We compute the volume per atom and density of 12 crystals of space group P6_3/mcm with PBE, using VASP 6.6.1, and collect the results in the table below. We obtain the mean atomic mass from the chemical formula, not from the calculations.

| crystal | mean atomic mass (u) | volume per atom (Å³) | density (g/cm³) |
|---|---|---|---|
| La5AgPb3 | 158.22 | 32.74 | 8.024 |
| La5Sn3 | 131.33 | 34.48 | 6.325 |
| Ta5As6 | 123.12 | 18.85 | 10.848 |
| Zr5AgSb3 | 103.25 | 21.61 | 7.933 |
| Ta5P6 | 99.14 | 16.90 | 9.740 |
| Zr5AlSb3 | 94.26 | 21.36 | 7.328 |
| Mg5Hg3 | 90.41 | 22.19 | 6.765 |
| Ta5N6 | 89.89 | 11.20 | 13.327 |
| Ta5C6 | 88.80 | 11.98 | 12.309 |
| Sc5PtSb3 | 87.24 | 21.80 | 6.645 |
| Mo5Si3 | 70.50 | 14.61 | 8.012 |
| Nb5N6 | 49.87 | 11.18 | 7.407 |

A higher mean atomic mass mostly goes with a larger volume per atom in this set. Compared with Mg5Hg3, Ta5As6 has a higher mean atomic mass (123.12 u against 90.41 u), yet a smaller volume per atom (18.85 Å³ against 22.19 Å³), contrary to the trend.